**On the Fermi velocity and density of states near the Fermi level of crystals with the Heusler structure**

The table below lists the Fermi velocity and density of states near the Fermi level of 10 crystals with the Heusler structure, which I calculated with LDA (VWN) in FLEUR. The crystal structures had been relaxed beforehand with a different method, PBE. The mean atomic mass is taken from the formula, so it is not a calculated result like the rest of the table.

```
crystal	mean Fermi velocity (×10⁵ m/s)	mean atomic mass (u)	DOS within 0.2 eV of the Fermi level (states/eV per atom)
TiAl2Ag	2.8	52.43	0.90
Al2CuRh	8.4	55.10	0.36
NbMn2Al	2.2	57.44	0.82
MnGaNi2	4.1	60.51	0.71
TiGa2Ag	2.8	73.80	0.96
NbAlW2	4.4	121.89	0.92
LuYIn2	4.4	123.38	0.62
TmLuIn2	1.2	143.38	3.10
YInAu2	8.4	149.42	0.43
TbInAu2	1.5	166.92	2.66
```

Where the density of states near the Fermi level is higher, the Fermi velocity is mostly lower. Not every pair fits. For NbAlW2 and NbMn2Al the density of states near the Fermi level is 0.92 states/eV per atom and 0.82 states/eV per atom, the Fermi velocity 4.4 ×10⁵ m/s and 2.2 ×10⁵ m/s, so NbAlW2 has the higher Fermi velocity in spite of its higher density of states near the Fermi level.